### Mean nearest-neighbour distance and surface energy across films that contain tantalum

Here are mean nearest-neighbour distance and surface energy for 14 films that contain tantalum. All values come from EAM calculations run in LAMMPS 22 Jul 2025.

```
crystal        crystal structure    film  mean nearest-neighbour distance (Å)  surface energy (J/m²)
TiTa3(010)                  Cmmm   9.3 Å                                2.808                  1.806
Ta8Pd(100)                I4/mmm  14.4 Å                                2.802                  2.538
Ta8W(100)                 I4/mmm   9.8 Å                                2.798                  2.375
TiTa(100)                   Cmmm   6.5 Å                                2.778                  1.931
Ta2W(010)                   Fmmm   6.9 Å                                2.772                  2.161
Ta2W2Mo(010)                Fmm2   6.8 Å                                2.747                  2.239
TiTaW2(010)                 Cmm2   4.5 Å                                2.739                  2.075
Ta2W3Mo(010)                Cmm2   4.5 Å                                2.714                  2.278
Ta2Mo3(010)                 Fmmm   4.6 Å                                2.712                  2.080
TaPt3(100)                  Pmmn   6.8 Å                                2.711                  1.846
TaW2Mo2(100)                C2/m  12.9 Å                                2.700                  2.919
TaWMo2(110)              Heusler   4.5 Å                                2.689                  2.274
Ta3Co2Mo(110)               Fmm2   8.6 Å                                2.560                  2.246
TaNi2(110)                I4/mmm   4.5 Å                                2.463                  2.040
```

- TaW2Mo2(100) comes out with the highest surface energy, 2.919 J/m². The lowest surface energy belongs to TiTa3(010), at 1.806 J/m².
- Sorting by surface energy leaves the mean nearest-neighbour distance column without any clear trend.
- If we group the 3 crystals that contain titanium on their own, their surface energy averages 1.937 J/m². The others average 2.272 J/m².